Crystals that contain arsenic compared by band gaps

For 8 crystals that contain arsenic, the table gives the band gaps as calculated with LDA in GPAW 26.7.0 with local orbitals. All structures here are relaxed beforehand with rev-vdW-DF2. The formula fixes the mean atomic mass, so no calculation enters it.

```
crystal      structure  mean atomic mass (u)  band gap (eV)
B2AsN            P-6m2                  27.6           0.46
In2AsBr          P-6m2                  96.1           0.20
ScGe2AsO5         P3m1                  38.3           0.00
Ga2AsBr            R3m                  73.6           1.17
Ga3B3AsN5         P3m1                  32.2           0.00
Ge3SnAsS2Cl         Pm                  63.9           0.43
SiPbSbAs           R3m                 108.0           0.17
Al3Sb2As3N4       P3m1                  50.4           0.00
```

Across the table, the mean atomic mass and the band gap vary without a clear pattern between them.

We expect the band gaps from LDA to come out smaller than measured band gaps.